# Band gaps of crystals of space group F-43m

Below are the calculated band gaps of 12 crystals of space group F-43m. The calculations used r2SCAN as implemented in GPAW 26.7.0. All crystals were first relaxed with PBEsol, and the calculations were then performed on the relaxed structures. The mean atomic mass depends only on the formula of a crystal and is therefore not part of the calculated results.

| crystal | band gap (eV) | mean atomic mass (u) |
|---|---|---|
| Li2GaPd | 0.00 | 47.5 |
| ZnWO4 | 5.49 | 52.2 |
| Mg4SiSnO8 | 3.96 | 26.6 |
| CrFeCoAg | 0.00 | 68.7 |
| ScAl6GaN8 | 3.95 | 24.3 |
| Mg4SiGeO8 | 4.75 | 23.3 |
| BaSrHfPbO6 | 3.13 | 70.7 |
| Mg4SiPbO8 | 2.35 | 32.9 |
| GaAlAs2 | 1.35 | 61.6 |
| AlNiRuW | 0.00 | 92.6 |
| TaIrWMo | 0.00 | 163.2 |
| Ga2AsP | 1.48 | 61.3 |

A steady decrease in band gap appears in the series Mg4SiGeO8 4.75 eV, Mg4SiSnO8 3.96 eV, Mg4SiPbO8 2.35 eV, in which only one element changes, each time to the next member of its group. On the whole, mean atomic mass and band gap move in opposite directions here: where the mean atomic mass is higher, the band gap is mostly smaller. The tendency does not hold for BaSrHfPbO6 and Li2GaPd. Although the mean atomic mass of BaSrHfPbO6 is higher (70.7 u compared with 47.5 u), its band gap of 3.13 eV is larger than the 0.00 eV of Li2GaPd. The same kind of deviation appears for ZnWO4 and ScAl6GaN8. With 52.2 u, ZnWO4 has the higher mean atomic mass of the two (against 24.3 u for ScAl6GaN8), and yet its band gap of 5.49 eV is larger than the value of 3.95 eV for ScAl6GaN8. The mean band gap is 3.94 eV for the 5 crystals that contain oxygen and 0.97 eV for all other entries.